We calculated the density of states near the Fermi level, maximum shift of a host atom and outward shift of the neighbours of 14 point defects in crystals that contain arsenic with r2SCAN as implemented in the unnamed code, and the values are collected in the table.

```
crystal     crystal structure                                               defect  DOS within 0.4 eV of the Fermi level (states/eV per atom)  max. shift of a host atom (Å)  mean outward shift of neighbours (Å)
Hg2AsI                    R3m                          I vacancy, cell of 27 atoms                                                        0.2                            0.5                                  0.44
CuAsS                    Pnma                   Cu-on-S antisite, cell of 24 atoms                                                        0.2                            0.3                                  0.15
ThSc3As4                Pm-3m                         Sc vacancy, cell of 31 atoms                                                        0.2                            0.1                                  0.10
LaOs4As12                Im-3                         As vacancy, cell of 33 atoms                                                        0.2                            0.2                                  0.14
BaCuAs               P6_3/mmc                         Cu vacancy, cell of 23 atoms                                                        0.2                            0.1                                  0.08
CsCd4As3                 R-3m                         Cs vacancy, cell of 31 atoms                                                        0.2                            0.1                                 -0.01
Ca2Al3As3                P4mm          Al vacancy (10-fold site), cell of 31 atoms                                                        0.3                            0.7                                  0.10
Hf2AsP               P6_3/mmc                         As vacancy, cell of 31 atoms                                                        0.3                            0.1                                  0.05
TaNb7As2P6                 Cm          As vacancy (next to 6 Nb), cell of 31 atoms                                                        0.3                            0.1                                 -0.01
Nb8As3P5                   Cm     P-on-Nb antisite (site 7 of 8), cell of 32 atoms                                                        0.3                            0.1                                  0.03
Ta2Mo2AsP3                 Cm           Ta vacancy (site 1 of 2), cell of 23 atoms                                                        0.4                            0.1                                 -0.09
Sn4As3P                 Pm-3m                         As vacancy, cell of 31 atoms                                                        0.4                            0.0                                  0.01
Nb2AsP                   Imm2  Nb vacancy (next to 2 As and 4 P), cell of 35 atoms                                                        0.4                            0.1                                  0.00
BaPd2As2               I4/mmm                         As vacancy, cell of 24 atoms                                                        0.4                            0.6                                  0.50
```

When the crystals were compared pairwise, the one with the larger maximum shift of a host atom usually also had the larger outward shift of the neighbours. An exception was the Ta vacancy in Ta2Mo2AsP3, whose maximum shift of a host atom of 0.1 Å exceeded the 0.0 Å of the As vacancy in Sn4As3P, while its outward shift of the neighbours of -0.09 Å was smaller than the 0.01 Å of the As vacancy in Sn4As3P. Another exception concerned the Al vacancy in Ca2Al3As3 and the Cu-on-S antisite in CuAsS. The maximum shift of a host atom of the Al vacancy in Ca2Al3As3, 0.7 Å, was larger than the 0.3 Å of the Cu-on-S antisite in CuAsS, whereas its outward shift of the neighbours, 0.10 Å, was smaller than the 0.15 Å found for the Cu-on-S antisite in CuAsS.